# Entropy at 298 K and bulk modulus of crystals that contain scandium from calculation

We calculated the entropy at 298 K and bulk modulus of 16 crystals that contain scandium with PBEsol, using VASP, and collect the results in the table below. The mean atomic mass is included for reference and is fixed by the formula, independent of the calculations.

```
crystal                entropy at 298 K (J/(K·mol of atoms))  mean atomic mass (u)  bulk modulus (GPa)
Sc2Si2O7 (C2/m)                                           15                  23.5               167.3
Sc2Al5Rh (I4/mmm)                                         26                  41.0               109.8
YSc2N3 (I4/mmm)                                           19                  36.8               191.7
Sc4AsP3 (Pm-3m)                                           25                  43.5               101.0
ScAu (CsCl type)                                          47                 121.0               117.3
Sc2AlNi3 (P-3m1)                                          31                  48.8               133.4
ScN (P6_3/mmc)                                            15                  29.5               171.6
Sc3HfB8 (P6/mmm)                                          12                  33.3               216.8
BaScGeH (P-6m2)                                           30                  64.0                50.5
Sc3AlIr4 (Im-3m)                                          30                 116.3               198.3
ScPdSi (Pnma)                                             29                  59.8               138.3
Sc3Au2Rh (P-3m1)                                          42                 105.3               125.9
Sc6InSnC2 (Fm-3m)                                         26                  52.7               107.5
YSc3S4 (Pm-3m)                                            28                  44.0               107.3
ScNiSb (half-Heusler)                                     30                  75.1               115.0
Sc3Au2Pt (P-3m1)                                          46                 120.6               128.3
```

Among the crystals considered, ScAu has the highest entropy at 298 K (47 J/(K·mol of atoms)), whereas Sc3HfB8 has the lowest entropy at 298 K (12 J/(K·mol of atoms)). In general, the entropy at 298 K increases with the mean atomic mass, so that a higher mean atomic mass mostly goes along with a higher entropy at 298 K.

This trend is not without exceptions. BaScGeH has a higher mean atomic mass than Sc2AlNi3 (64.0 u against 48.8 u), yet its entropy at 298 K is lower (30 J/(K·mol of atoms) against 31 J/(K·mol of atoms)). For the 3 crystals that contain gold, we obtain a mean entropy at 298 K of 45 J/(K·mol of atoms), while the rest average 24 J/(K·mol of atoms).